# Calculated outward shift of the neighbours and maximum gap near the Fermi level of point defects in crystals that contain oxygen

The following table holds calculated outward shift of the neighbours and maximum gap near the Fermi level for 7 point defects in crystals that contain oxygen. GPAW 26.7.0 was used with PBE for all of them.

```json
[
  {"crystal": "Sc2Si2O7", "crystal structure": "C2/m", "defect": "Si-on-Sc antisite, cell of 33 atoms", "mean outward shift of neighbours (Å)": -0.3, "max. gap near the Fermi level (eV)": 4.344},
  {"crystal": "SiGeO4", "crystal structure": "Cc", "defect": "Ge vacancy (site 1 of 2), cell of 23 atoms", "mean outward shift of neighbours (Å)": -0.3, "max. gap near the Fermi level (eV)": 2.514},
  {"crystal": "GeO2", "crystal structure": "P4_2/mnm", "defect": "Ge vacancy, cell of 23 atoms", "mean outward shift of neighbours (Å)": 0.1, "max. gap near the Fermi level (eV)": 1.368},
  {"crystal": "ZrHfTi2O8", "crystal structure": "Pm", "defect": "Hf-on-Ti antisite (site 1 of 2), cell of 24 atoms", "mean outward shift of neighbours (Å)": 0.1, "max. gap near the Fermi level (eV)": 3.459},
  {"crystal": "Ca4Al6O13", "crystal structure": "I-43m", "defect": "O vacancy (4-fold site), cell of 45 atoms", "mean outward shift of neighbours (Å)": 0.1, "max. gap near the Fermi level (eV)": 2.710},
  {"crystal": "ZrTiPb2O6", "crystal structure": "Amm2", "defect": "O vacancy (next to 1 Ti and 1 Zr), cell of 29 atoms", "mean outward shift of neighbours (Å)": 0.1, "max. gap near the Fermi level (eV)": 1.189},
  {"crystal": "Ti3MnO8", "crystal structure": "P6_3mc", "defect": "O vacancy (site 2 of 4), cell of 23 atoms", "mean outward shift of neighbours (Å)": 0.2, "max. gap near the Fermi level (eV)": 1.043}
]
```

As a rule, a larger outward shift of the neighbours goes with a smaller maximum gap near the Fermi level in this table. The tendency does not hold for the Hf-on-Ti antisite in ZrHfTi2O8 and the Ge vacancy in SiGeO4. The outward shift of the neighbours of the Hf-on-Ti antisite in ZrHfTi2O8 is 0.1 Å, that of the Ge vacancy in SiGeO4 is -0.3 Å. The maximum gap near the Fermi level of the Hf-on-Ti antisite in ZrHfTi2O8 is 3.459 eV, that of the Ge vacancy in SiGeO4 is 2.514 eV, so it is larger for the Hf-on-Ti antisite in ZrHfTi2O8. The maximum gap near the Fermi level ranges from 1.043 eV for the O vacancy in Ti3MnO8 to 4.344 eV for the Si-on-Sc antisite in Sc2Si2O7.